All formation energy, longitudinal speed of sound and Debye temperature values for the 7 crystals of space group Ama2 below were calculated in UPET 0.3.1 at the PET-OMat-S level.

```
crystal,formation energy (eV/atom),longitudinal speed of sound (km/s),elastic Debye temperature (K)
CdAg2SiTe4,-0.1023,2.830,125
CuAgHgGeTe4,-0.0827,2.921,137
TiZnCu2Se2S2,-0.6080,4.309,236
CuAgHgGeSe4,-0.1640,3.251,163
CuAgHgGeS4,-0.1692,3.705,199
Ni2CuSn,-0.1190,4.807,330
Mn2FeGe,-0.0986,5.202,424
```

At one end of the range stands CuAgHgGeTe4, whose formation energy of -0.0827 eV/atom is the highest in the table, and at the other end TiZnCu2Se2S2, with -0.6080 eV/atom. The values give no clear sign that the formation energy depends on the Debye temperature here. Going down the group in the series CuAgHgGeS4 -0.1692 eV/atom, CuAgHgGeSe4 -0.1640 eV/atom, CuAgHgGeTe4 -0.0827 eV/atom, the formation energy rises at each step.